## Calculated density, formation energy, lattice parameter c and mean nearest-neighbour distance of crystals of space group R3 that contain oxygen

The table holds calculated density, formation energy, lattice parameter c and mean nearest-neighbour distance for 7 crystals of space group R3 that contain oxygen. The method was PBE+D3(BJ), and the program was SIESTA.

| crystal | density (g/cm³) | formation energy (eV/atom) | c (Å) | mean nearest-neighbour distance (Å) |
|---|---|---|---|---|
| ZnCdSiGeO6 | 5.972 | -1.806 | 14.376 | 1.8832 |
| Cd2SiGeO6 | 6.284 | -1.749 | 15.010 | 1.9096 |
| Al2GaInO6 | 5.547 | -2.366 | 13.475 | 1.9341 |
| Mg2GeSnO6 | 5.187 | -2.145 | 13.844 | 1.9760 |
| MgZnGe2O6 | 5.400 | -1.856 | 13.885 | 1.9261 |
| Mg2SiGeO6 | 4.287 | -2.459 | 13.664 | 1.8656 |
| MgZnSiGeO6 | 4.962 | -2.169 | 13.739 | 1.8622 |

As a rule, the formation energy is higher in the crystals whose lattice parameter c is larger. The rule is not strict. Mg2SiGeO6 has a larger lattice parameter c than Al2GaInO6 (13.664 Å against 13.475 Å). Yet its formation energy is lower: -2.459 eV/atom against -2.366 eV/atom. The lattice parameter c ranges from 13.475 Å for Al2GaInO6 to 15.010 Å for Cd2SiGeO6.